The table lists refractive indices at 589 nm for 10 crystals that contain oxygen, calculated with G0W0+BSE in VASP. All structures had been relaxed with r2SCAN before these calculations. The mean atomic mass column comes from the formula, not from the calculations.

| crystal | structure | refractive index at 589 nm | mean atomic mass (u) |
|---|---|---|---|
| PbTiO3 | cubic perovskite | 2.816 | 60.61 |
| ZrSnPb2O6 | P4/mmm | 2.677 | 72.03 |
| HfSnPb2O6 | P4/mmm | 2.635 | 80.76 |
| SnPbO3 | cubic perovskite | 2.520 | 74.78 |
| TaAlPb2O6 | P4/mmm | 2.516 | 71.83 |
| La2AlInO6 | R-3 | 2.133 | 51.56 |
| La2AlGaO6 | R-3 | 2.101 | 47.05 |
| SrCaZr2O6 | P4/mmm | 2.082 | 40.61 |
| LaScAl2O6 | P-3m1 | 2.059 | 33.38 |
| Li8GeSnO8 | Amm2 | 1.778 | 20.83 |

On the whole, mean atomic mass follows refractive index at 589 nm: the higher the refractive index at 589 nm, the higher the mean atomic mass, with exceptions. PbTiO3 and SnPbO3 go against this: PbTiO3 has the higher refractive index at 589 nm (2.816 against 2.520) but the lower mean atomic mass (60.61 u against 74.78 u).